For 11 single layers the calculated electron affinity, band gap and ionisation energy are given below. The calculations used LDA and were run in SIESTA. The structures used here come from earlier relaxations with r2SCAN.

```
crystal,electron affinity (eV),band gap (eV),ionisation energy (eV)
Pt3Se2S4,4.66,1.6,6.3
Ga2TeS,4.27,1.4,5.7
B2PN,3.93,1.7,5.7
B2AsN,4.20,1.2,5.4
Ga6Se5S,4.00,1.9,5.9
ZrPt2Se2S4,4.94,1.1,6.1
Ga2SeS,3.94,2.2,6.1
Zr2PtSe2S4,5.16,1.1,6.2
Al6Se5S,3.93,1.9,5.8
In6Se5S,4.59,1.4,6.0
Zr3Se2S4,5.41,0.9,6.3
```

Taking the 3 crystals that contain zirconium separately, their mean electron affinity comes to 5.17 eV, while the others average 4.19 eV. There is a tendency for the band gap to go down as the electron affinity goes up, with some exceptions. Pt3Se2S4 and B2AsN go against this tendency. Pt3Se2S4 has the larger electron affinity (4.66 eV against 4.20 eV), yet its band gap is larger (1.6 eV against 1.2 eV).